Band gaps of crystals that contain sulfur

For 10 crystals that contain sulfur, the table reports the band gaps. These are calculated values: GPAW was used with PBEsol throughout. Before these calculations, all structures were relaxed with a different method, rev-vdW-DF2. The mean atomic mass in the table is not a result of the calculations. It follows directly from the chemical formula.

\begin{tabular}{lrr}
\hline
crystal & band gap (eV) & mean atomic mass (u) \\
\hline
ReMoS4 (P-6m2) & 0.000 & 68.4 \\
TiSnSe2S2 (P3m1) & 0.000 & 64.8 \\
GaGe2SbS5 (P3m1) & 0.255 & 55.2 \\
ZrSnSe2S2 (P3m1) & 0.405 & 72.0 \\
FeReSe2S2 (P3m1) & 0.000 & 77.4 \\
HfPtSe2S2 (Pm) & 0.457 & 99.3 \\
HfSnSe2S2 (P3m1) & 0.401 & 86.5 \\
HgS (wurtzite) & 0.000 & 116.3 \\
Ca3SO6 (P2\_1/m) & 3.562 & 24.8 \\
WMoSe3S (P3m1) & 0.785 & 91.5 \\
\hline
\end{tabular}

The band gap neither rises nor falls steadily along TiSnSe2S2 0.000 eV, ZrSnSe2S2 0.405 eV, HfSnSe2S2 0.401 eV, even though only one element changes down a group. There is no clear connection between the mean atomic mass and the band gap among these crystals.